Table of films that contain copper with mean nearest-neighbour distance, surface energy and work function

We calculate mean nearest-neighbour distance, surface energy and work function for 12 films that contain copper with PBE, running VASP, and list the results below.

```
crystal	crystal structure	film	mean nearest-neighbour distance (Å)	surface energy (J/m²)	work function (eV)
LaCuSb2(100)	P4/nmm	6.6 Å	2.852	0.81	4.0
AlCu(10-11)	R-3m	7.2 Å	2.481	0.92	4.3
Al3InCu2(110)	Fmm2	4.3 Å	2.530	0.88	4.3
ZnAl4Cu(100)	I422	6.2 Å	2.525	0.91	4.3
Al6Cu(100)	C2/m	13.3 Å	2.676	0.98	4.3
Al4CuPt(100)	I422	6.1 Å	2.509	1.31	4.4
Zn2Cu3(001)	Immm	13.3 Å	2.563	1.44	4.4
Ni2Cu3(001)	C2/m	12.0 Å	2.469	2.23	4.5
NiCu2(110)	C2/m	9.9 Å	2.461	1.76	4.5
Zn2CuAg(110)	P4/mmm	8.5 Å	2.591	0.95	4.6
NiCu5(001)	P2/m	18.7 Å	2.529	1.33	4.8
NiCu3(110)	Pmmm	8.3 Å	2.501	1.45	4.9
```

The table shows the work function mostly following the surface energy: higher surface energy, larger work function. Compare Zn2Cu3(001) with Zn2CuAg(110): the surface energy of Zn2Cu3(001) is higher (1.44 J/m² against 0.95 J/m²), and still its work function is smaller, at 4.4 eV against 4.6 eV. Among these crystals, 4 contain nickel. Their surface energy averages 1.69 J/m², while the rest average 1.02 J/m². The surface energy is highest for Ni2Cu3(001) (2.23 J/m²) and lowest for LaCuSb2(100) (0.81 J/m²).